Calculated density of states near the Fermi level and elastic constant C11 for elemental crystals

This table contains calculated values of the density of states near the Fermi level and elastic constant C11 for 8 elemental crystals. The calculations were made with PBE+D3(BJ) in CP2K 2026.2.

| crystal | DOS within 0.2 eV of the Fermi level (states/eV per atom) | C11 (GPa) |
|---|---|---|
| Ba (bcc) | 1.073 | 8.1 |
| Na (bcc) | 0.438 | 10.0 |
| Ca (bcc) | 1.445 | 17.2 |
| Mg (bcc) | 0.372 | 29.1 |
| Sn (fcc) | 0.530 | 52.4 |
| Sn (I4/mmm) | 0.549 | 55.1 |
| Sn (diamond) | 0.063 | 57.9 |
| Ge (diamond) | 0.020 | 106.3 |

Among the crystals listed, the elastic constant C11 is highest for Ge at 106.3 GPa and lowest for Ba at 8.1 GPa. The density of states near the Fermi level mostly decreases as the elastic constant C11 increases. An exception is Sn (I4/mmm): its elastic constant C11 is higher than that of Na (55.1 GPa against 10.0 GPa), yet its density of states near the Fermi level is higher (0.549 states/eV per atom against 0.438 states/eV per atom).